This page collects the density and bulk modulus of 18 crystals that contain tungsten, as calculated with LDA in GPAW 26.7.0. LDA usually gives volumes slightly smaller than measured, and so densities slightly too high.

| crystal | structure | density (g/cm³) | bulk modulus (GPa) |
|---|---|---|---|
| WSe2 | P6_3/mmc | 9.718 | 55.07 |
| WMoSe2S2 | P-6m2 | 7.658 | 59.09 |
| WSeS | P-6m2 | 8.951 | 59.91 |
| WS2 | P6_3/mmc | 8.027 | 63.56 |
| WSe3 | ReO3 type | 6.117 | 88.12 |
| WS3 | ReO3 type | 4.762 | 109.54 |
| WSiGe | I4mm | 11.344 | 220.45 |
| WAs | I4_1md | 13.682 | 224.15 |
| Nb2WMo | P2/m | 12.110 | 251.56 |
| WO3 | ReO3 type | 7.221 | 260.79 |
| WP | I4_1md | 12.690 | 271.49 |
| WC | zinc blende | 13.164 | 290.72 |
| NbW3 | P4/mmm | 17.049 | 299.39 |
| WMo | CsCl type | 15.308 | 314.92 |
| W2Mo | I4/mmm | 16.847 | 320.89 |
| PtW | Pmma | 21.337 | 341.39 |
| WB2 | P6/mmm | 13.393 | 354.96 |
| WC | rock salt | 16.181 | 408.60 |

In this set, WSe2 has the lowest bulk modulus, at 55.07 GPa, and WC (rock salt) the highest bulk modulus, at 408.60 GPa. Broadly speaking, crystals whose bulk modulus is higher mostly have a higher density too. One exception is WS3 against WSe2: WS3 has the higher bulk modulus (109.54 GPa against 55.07 GPa), yet its density is lower, at 4.762 g/cm³ compared with 9.718 g/cm³. Averaged over the 4 entries that contain selenium, the bulk modulus comes to 65.55 GPa, against 266.60 GPa for the remaining crystals.